For 6 films with (0001) faces I ran PBE calculations in VASP to get the work function and density of states near the Fermi level. The values are in the table. I used structures relaxed beforehand with PBEsol.

\begin{tabular}{lrrrr}
\hline
crystal & crystal structure & film & work function (eV) & DOS within 0.2 eV of the Fermi level (states/eV per atom) \\
\hline
Zn(0001) & hcp & 11.6 Å & 4.1 & 0.19 \\
CdAg3(0001) & P6\_3/mmc & 4.8 Å & 4.4 & 0.36 \\
Ti(0001) & hcp & 13.7 Å & 4.4 & 1.49 \\
Zr3CN(0001) & – & 10 Å, C at the surface & 4.5 & 0.73 \\
Co(0001) & hcp & 15.9 Å & 5.0 & 0.86 \\
Rh(0001) & – & 11 Å, Rh at the surface & 5.2 & 1.68 \\
\hline
\end{tabular}

I get the lowest density of states near the Fermi level for Zn(0001) (0.19 states/eV per atom) and the highest density of states near the Fermi level for Rh(0001) (1.68 states/eV per atom). Crystals with a higher density of states near the Fermi level mostly have a larger work function as well, though not in every case. Ti(0001) and Zr3CN(0001) do not fit the trend: density of states near the Fermi level 1.49 states/eV per atom against 0.73 states/eV per atom, yet work function 4.4 eV against 4.5 eV, so the work function of Ti(0001) is smaller.